### Sheets that contain iodine and their ionisation energy and minimum direct gap

For 14 sheets that contain iodine, we calculated the ionisation energy and minimum direct gap with LDA, running GPAW. Here is what came out. Before these calculations, we relaxed all structures with PBE+D3(BJ).

\begin{tabular}{lrrr}
\hline
crystal & form & ionisation energy (eV) & minimum direct gap (eV) \\
\hline
MgI2 & single layer & 6.7 & 4.151 \\
NbI2O & single layer & 5.3 & 0.669 \\
CdI2 & 4 layers & 6.3 & 2.361 \\
BiSbI6 & 2 layers & 6.4 & 2.060 \\
SnPb3I8 & 2 layers & 6.2 & 2.090 \\
NbIBrO & 2 layers & 5.4 & 0.654 \\
CdPbI4 & single layer & 6.1 & 2.594 \\
TeI & single layer & 5.3 & 0.633 \\
BiSbSe2I2 & 2 layers & 6.0 & 1.326 \\
PbI2 & 3 layers & 6.1 & 2.199 \\
Sb2SeSI2 & single layer & 6.0 & 1.639 \\
LiInI2Br2 & single layer & 6.7 & 1.603 \\
MgHgI4 & single layer & 6.1 & 1.940 \\
YIO & single layer & 6.5 & 3.751 \\
\hline
\end{tabular}

The 3 crystals that contain oxygen have a mean ionisation energy of 5.7 eV, compared with 6.2 eV for the rest. Where the minimum direct gap is larger, the ionisation energy is usually higher too. Compare CdPbI4 with LiInI2Br2. The minimum direct gap is larger for CdPbI4 (2.594 eV against 1.603 eV), but the ionisation energy of CdPbI4 is lower (6.1 eV against 6.7 eV).